# Calculated reflectance at 589 nm and Grüneisen parameter of crystals that contain selenium

The table lists the reflectance at 589 nm and Grüneisen parameter of 7 crystals that contain selenium, calculated with PBEsol in VASP 6.6.1.

```json
[
  {"crystal": "MgSe", "structure": "zinc blende", "reflectance at 589 nm (%)": 17.7, "Grüneisen parameter at 300 K": 0.47},
  {"crystal": "Mg3ZnSe4", "structure": "P-43m", "reflectance at 589 nm (%)": 21.3, "Grüneisen parameter at 300 K": 0.53},
  {"crystal": "Cu2ZnSnSe4", "structure": "I-42m", "reflectance at 589 nm (%)": 29.1, "Grüneisen parameter at 300 K": 0.85},
  {"crystal": "ZnCu2GeSe4", "structure": "I-42m", "reflectance at 589 nm (%)": 27.7, "Grüneisen parameter at 300 K": 0.90},
  {"crystal": "GaCuSe2", "structure": "I-42d", "reflectance at 589 nm (%)": 34.0, "Grüneisen parameter at 300 K": 0.90},
  {"crystal": "ZnCu2SiSe4", "structure": "I-42m", "reflectance at 589 nm (%)": 30.6, "Grüneisen parameter at 300 K": 0.91},
  {"crystal": "CuBSe2", "structure": "I-42d", "reflectance at 589 nm (%)": 35.0, "Grüneisen parameter at 300 K": 1.13}
]
```

- The Grüneisen parameter ranges from 0.47 for MgSe to 1.13 for CuBSe2.
- There is a tendency for a larger Grüneisen parameter to go with a higher reflectance at 589 nm.
- ZnCu2GeSe4 and Cu2ZnSnSe4 go against this tendency. The Grüneisen parameter of ZnCu2GeSe4 is larger (0.90 against 0.85), while its reflectance at 589 nm is lower: 27.7 % against 29.1 %.